What the table holds is the lattice parameter c, mean nearest-neighbour distance and band gap of 6 crystals of space group C2/c that contain fluorine, and every value comes from a PBEsol calculation run in VASP.

```
crystal,c (Å),mean nearest-neighbour distance (Å),band gap (eV)
Cd2HgF6,6.67,2.340,1.880
K2HfF6,6.84,2.202,6.498
RbLiF2,7.78,2.075,6.381
CsReN2F2,6.51,2.013,1.057
Li3HF2,4.90,1.993,6.126
AlTlF4,5.09,1.947,4.377
```

Nothing in the table has a lattice parameter c above that of RbLiF2, 7.78 Å, or below that of Li3HF2, 4.90 Å. Most of the time, the crystal with the larger mean nearest-neighbour distance is also the one with the larger lattice parameter c. Not every pair fits. With 2.340 Å, Cd2HgF6 has a larger mean nearest-neighbour distance than RbLiF2 (2.075 Å), and still its lattice parameter c of 6.67 Å is smaller than that of RbLiF2, 7.78 Å.